**Calculated electron affinity, ionisation energy and band gap for films with (100) faces**

This table gathers the electron affinity, ionisation energy and band gap of 6 films with (100) faces, all computed at the vdW-DF level with SIESTA. All structures entered the calculations already relaxed, the relaxation having been done with PBEsol.

| crystal | crystal structure | film | electron affinity (eV) | ionisation energy (eV) | band gap (eV) |
|---|---|---|---|---|---|
| SiGeO4(100) | P2_1 | 4.4 Å | 4.3 | 8.40 | 4.1 |
| MgSiO3(100) | C2/m | 6.2 Å | 2.8 | 7.86 | 5.1 |
| MgCd4Te3Se2(100) | I-4m2 | 4.5 Å | 3.2 | 5.32 | 2.1 |
| Si2Sn(100) | Imma | 4.0 Å, H-capped | 3.5 | 5.01 | 1.5 |
| Pb5Te2Se3(100) | C2/m | 12.7 Å | 3.8 | 4.79 | 1.0 |
| SiGe4(100) | C2/m | 17.2 Å, H-capped | 3.8 | 4.60 | 0.8 |

As a rule, though not without exceptions, the band gap rises with the ionisation energy. One departure from the rule concerns SiGeO4(100) and MgSiO3(100). Although SiGeO4(100) has the higher ionisation energy (8.40 eV, compared with 7.86 eV), its band gap of 4.1 eV is smaller than the 5.1 eV of MgSiO3(100).